## Crystals of space group Ama2 that contain indium and their lattice parameter b, formation energy and density

The table below covers 9 crystals of space group Ama2 that contain indium. The lattice parameter b, formation energy and density in it were calculated with PET-OMat-S, using UPET. The mean atomic mass isn't something we calculated. It follows directly from the formula.

```
crystal     mean atomic mass (u)  b (Å)  formation energy (eV/atom)  density (g/cm³)
GaInAg2Te4                 113.8  9.141                       −0.25             5.60
In2HgTe4                   134.4  9.096                       −0.30             5.93
In2CuAgSe4                  89.6  8.459                       −0.39             5.46
In2CdS4                     67.2  8.211                       −0.58             4.11
ZnIn2S4                     60.5  7.887                       −0.63             4.01
NbV2In                      77.4  6.879                        0.12             7.68
AlGaIn2N4                   47.8  6.765                       −0.42             5.88
ScAl2InN4                   33.7  6.699                       −1.06             4.35
Al2GaInN4                   36.8  6.518                       −0.81             5.05
```

There's a tendency here. Where the lattice parameter b is larger, the mean atomic mass is usually higher as well. If you compare GaInAg2Te4 with In2HgTe4, it goes against the trend. GaInAg2Te4 has the larger lattice parameter b (9.141 Å against 9.096 Å), and still its mean atomic mass (113.8 u) is lower than that of In2HgTe4 (134.4 u). Take the 3 crystals that contain aluminium. Their mean lattice parameter b is 6.661 Å. For the remaining crystals it's 8.279 Å. Among these crystals, GaInAg2Te4 has the largest lattice parameter b, 9.141 Å, while Al2GaInN4 has the smallest, 6.518 Å.